This table gives the net spin moment per atom and band gap on the k-point mesh of 9 crystals of space group P1. The values are results of calculations with r2SCAN in VASP. The crystal structures had been relaxed beforehand with PBE+U. Gaps under 0.1 eV are given as zero. The mean atomic mass in the table was not computed. It is fixed by the chemical formula.

```
crystal	mean atomic mass (u)	net moment per atom (μB)	gap on the k-point mesh (eV)
K3Mn2F9	28.44	0.6	1.27
BaLuCr2O6	51.23	0.5	0.00
V4Al6O15	24.23	0.0	0.74
BaV2Cr2O8	36.25	0.6	0.27
MgTi2CrO6	26.80	0.0	0.37
Na3Cr4Co5O16	29.56	0.5	0.00
Ca4Cr3MoO12	30.21	0.1	0.18
Ba5ZrV4O15	48.87	0.2	0.21
Hf2MnCu2F14	42.37	0.4	0.00
```

On average, the band gap on the k-point mesh is 0.16 eV for the 5 crystals that contain chromium, and 0.56 eV for the rest. An inverse trend is visible. Crystals with a larger band gap on the k-point mesh mostly show a lower mean atomic mass. Ba5ZrV4O15 is an exception. Its band gap on the k-point mesh is larger than that of Na3Cr4Co5O16 (0.21 eV against 0.00 eV). Yet its mean atomic mass, 48.87 u, is higher than that of Na3Cr4Co5O16, 29.56 u.